# Crystals that contain oxygen compared by band gap and net spin moment per atom

For 7 crystals that contain oxygen we calculated the band gap and net spin moment per atom with r2SCANh, running the unnamed code, and the results are summarised below. All structures were relaxed with PBE before these calculations. Unlike the other columns, the mean atomic mass comes straight from the formula rather than from the calculations.

```
crystal    structure  mean atomic mass (u)  band gap (eV)  net moment per atom (μB)
NaCrO2          C2/m                  26.7          4.213                     0.000
NaMnO2          C2/m                  27.5          3.398                     0.000
V2MnFeO7          C2                  29.5          0.542                     0.818
La2AlFeO6        R-3                  45.7          3.150                     0.500
TaVO4         Cmc2_1                  49.3          2.555                     0.333
La2GaFeO6        R-3                  49.9          2.880                     0.500
La2NiSnO6     P2_1/c                  55.1          3.947                     0.200
```

The net spin moment per atom generally runs against the band gap: where one is larger, the other is usually smaller. Not every pair fits. La2AlFeO6 has a band gap of 3.150 eV and TaVO4 one of 2.555 eV, yet the net spin moment per atom of La2AlFeO6 (0.500 μB) is larger than that of TaVO4 (0.333 μB). The 3 crystals that contain iron have a mean net spin moment per atom of 0.606 μB, against 0.133 μB for the rest.